**Change in volume per atom, density of states near the Fermi level and distance to the site's neighbours calculated for point defects in crystals that contain tungsten**

We calculated the change in volume per atom, density of states near the Fermi level and distance to the site's neighbours of 6 point defects in crystals that contain tungsten with r2SCAN in the unnamed code. The table gives the values.

```json
[
  {"crystal": "WP2", "crystal structure": "Cmc2_1", "defect": "Te-doped, cell of 36 atoms", "change in volume (%)": 1.896, "DOS within 0.4 eV of the Fermi level (states/eV per atom)": 0.2, "mean distance to neighbours (Å)": 2.3937},
  {"crystal": "WMoSi2Ge2", "crystal structure": "Amm2", "defect": "Zr-doped, cell of 36 atoms", "change in volume (%)": 1.713, "DOS within 0.4 eV of the Fermi level (states/eV per atom)": 0.2, "mean distance to neighbours (Å)": 2.7205},
  {"crystal": "WSi2", "crystal structure": "I4/mmm", "defect": "Sn-doped, cell of 48 atoms", "change in volume (%)": 2.023, "DOS within 0.4 eV of the Fermi level (states/eV per atom)": 0.3, "mean distance to neighbours (Å)": 2.7504},
  {"crystal": "W", "crystal structure": "bcc", "defect": "La-doped, cell of 32 atoms", "change in volume (%)": 1.595, "DOS within 0.4 eV of the Fermi level (states/eV per atom)": 0.4, "mean distance to neighbours (Å)": 2.7975},
  {"crystal": "Ta2NbW5", "crystal structure": "P2/m", "defect": "25% Hf", "change in volume (%)": 0.953, "DOS within 0.4 eV of the Fermi level (states/eV per atom)": 0.6, "mean distance to neighbours (Å)": 2.8163},
  {"crystal": "WMo", "crystal structure": "CsCl type", "defect": "6.25% Pb", "change in volume (%)": 1.360, "DOS within 0.4 eV of the Fermi level (states/eV per atom)": 0.5, "mean distance to neighbours (Å)": 2.8432}
]
```

Crystals with a higher density of states near the Fermi level mostly had a larger distance to the site's neighbours as well. The tendency did not hold for Ta2NbW5 with 25% Hf and WMo with 6.25% Pb. Although the density of states near the Fermi level of Ta2NbW5 with 25% Hf was higher (0.6 states/eV per atom, compared with 0.5 states/eV per atom), its distance to the site's neighbours came out smaller (2.8163 Å, compared with 2.8432 Å).